Log entry, crystals of space group P6_3/mmc that contain oxygen: band gap and mean nearest-neighbour distance

What follows are 16 crystals of space group P6_3/mmc that contain oxygen with their band gap and mean nearest-neighbour distance. Every value comes from our own PBE calculations in Quantum ESPRESSO.

| crystal | band gap (eV) | mean nearest-neighbour distance (Å) |
|---|---|---|
| AlCuO2 | 1.8 | 1.8938 |
| CuScO2 | 2.3 | 1.9137 |
| SnO2 | 1.4 | 1.9296 |
| TlCuO2 | 0.0 | 1.9488 |
| AlBiO3 | 1.4 | 1.9832 |
| AlAgO2 | 1.4 | 1.9885 |
| AlAuO2 | 0.6 | 1.9914 |
| YVO3 | 0.0 | 2.0490 |
| NaGaO2 | 1.1 | 2.0644 |
| BaMnO3 | 0.3 | 2.1104 |
| LiNbO2 | 1.6 | 2.1347 |
| Ba3SrNb2O9 | 3.4 | 2.1723 |
| KLiO | 2.6 | 2.2884 |
| BaO | 2.3 | 2.6369 |
| Cs3IO | 1.6 | 3.1096 |
| Cs2O | 0.8 | 3.1326 |

No crystal in the table has a mean nearest-neighbour distance above that of Cs2O (3.1326 Å) or below that of AlCuO2 (1.8938 Å). As far as this table goes, the mean nearest-neighbour distance and the band gap are not related in any obvious way.